# Point defects in crystals that contain silver and their maximum shift of a host atom and outward shift of the neighbours

Listed here are 10 point defects in crystals that contain silver with their maximum shift of a host atom and outward shift of the neighbours, calculated with PBEsol in VASP.

| crystal | crystal structure | defect | max. shift of a host atom (Å) | mean outward shift of neighbours (Å) |
|---|---|---|---|---|
| LiAg2Sn | Heusler | Li-on-Ag antisite, cell of 32 atoms | 0.033 | 0.012 |
| ZnAg3 | Cu3Au type | Zn-on-Ag antisite, cell of 32 atoms | 0.049 | -0.020 |
| MgAg2 | Cmcm | Ag vacancy, cell of 35 atoms | 0.161 | -0.029 |
| InAg6Sn | P4/mmm | Sn vacancy, cell of 31 atoms | 0.107 | -0.052 |
| Cu3Ag2Se4 | P-43m | Cu-on-Ag antisite (site 2 of 2), cell of 36 atoms | 0.156 | -0.156 |
| Cu5Ag3O4 | Cm | O vacancy (next to 4 Cu), cell of 23 atoms | 0.364 | -0.304 |
| LiTa2AgO6 | R3 | Ta-on-Ag antisite, cell of 40 atoms | 0.402 | -0.386 |
| SrAg4SbAs | R3m | As vacancy, cell of 27 atoms | 2.008 | -0.431 |
| Cs2ScAgCl6 | Fm-3m | Cl vacancy, cell of 29 atoms | 1.287 | -0.640 |
| AgCl | rock salt | Cl vacancy, cell of 31 atoms | 0.720 | -0.720 |

Of all entries, the Li-on-Ag antisite in LiAg2Sn has the largest outward shift of the neighbours (0.012 Å). The Cl vacancy in AgCl has the smallest (-0.720 Å). Where the maximum shift of a host atom is larger, the outward shift of the neighbours is usually smaller. The tendency does not hold for the As vacancy in SrAg4SbAs and the Cl vacancy in AgCl. Although the maximum shift of a host atom of the As vacancy in SrAg4SbAs is larger (2.008 Å against 0.720 Å), its outward shift of the neighbours is larger (-0.431 Å against -0.720 Å).